For 9 crystals that contain germanium, we calculated the band gaps with LDA, using FLEUR MaX-R8.1. The results are collected in the table below. The crystal structures had been relaxed with r2SCAN+rVV10 before these calculations. We include the mean atomic mass for reference. It is obtained from the formula, not computed.

\begin{tabular}{lrrr}
\hline
crystal & structure & band gap (eV) & mean atomic mass (u) \\
\hline
GeS & Pnma & 1.01 & 52.34 \\
GeSnS2 & Pmc2\_1 & 0.81 & 63.86 \\
Ge3SnTeSe3 & Pm & 0.49 & 87.64 \\
Ge2As2Te5 & P-3m1 & 0.29 & 103.68 \\
GeTe & wurtzite & 0.28 & 100.11 \\
Zn3GeO4 & R3m & 0.22 & 41.60 \\
Ge2TeSe & P2\_1/m & 0.22 & 87.96 \\
GeSnC & P-3m1 & 0.00 & 67.78 \\
ScGaGe2Te5 & P3m1 & 0.00 & 99.77 \\
\hline
\end{tabular}

Comparing the mean atomic mass with the band gap, no clear trend emerges across these crystals.